Here we summarize PET-OMAD-S calculations in UPET of the density, volume per atom and formation energy for 10 crystals that contain germanium. Note that the mean atomic mass comes from the formula alone, not from the calculations.

```
crystal     structure  density (g/cm³)  volume per atom (Å³)  mean atomic mass (u)  formation energy (eV/atom)
Si6GeSn4C          C2            4.498                22.397                 60.67                       0.250
SiGe             Pmna            3.933                21.264                 50.36                       0.008
GeSn14C         F-43m            5.844                31.016                109.16                       0.199
Ge3Sn            Fmm2            5.151                27.128                 84.15                       0.118
SiGe2        fluorite            5.032                19.066                 57.78                       0.320
Hf2SiGe3N8         Cm            7.820                10.845                 51.07                      -0.684
Ge2SiN4        P2_1/m            4.646                11.711                 32.77                      -0.544
GaGe            I-4m2            6.522                18.121                 71.18                       0.090
Si3GeC2        Cmc2_1            3.815                13.124                 30.15                       0.089
Ta3SiGe5           C2           11.078                15.557                103.79                      -0.358
```

If you sort the crystals by formation energy, the volume per atom mostly increases along with it, though a few crystals break the pattern. The trend does not hold for SiGe2 and Ge3Sn. With 0.320 eV/atom against 0.118 eV/atom, SiGe2 has the higher formation energy, and still its volume per atom, at 19.066 Å³, is smaller than that of Ge3Sn, at 27.128 Å³. A second exception is GaGe against SiGe: GaGe has the higher formation energy (0.090 eV/atom against 0.008 eV/atom), yet its volume per atom of 18.121 Å³ is smaller than the 21.264 Å³ of SiGe. In this table, GeSn14C has the largest volume per atom, at 31.016 Å³, and Hf2SiGe3N8 the smallest, at 10.845 Å³. The mean volume per atom is 26.847 Å³ for the 3 crystals that contain tin and 15.670 Å³ for all others.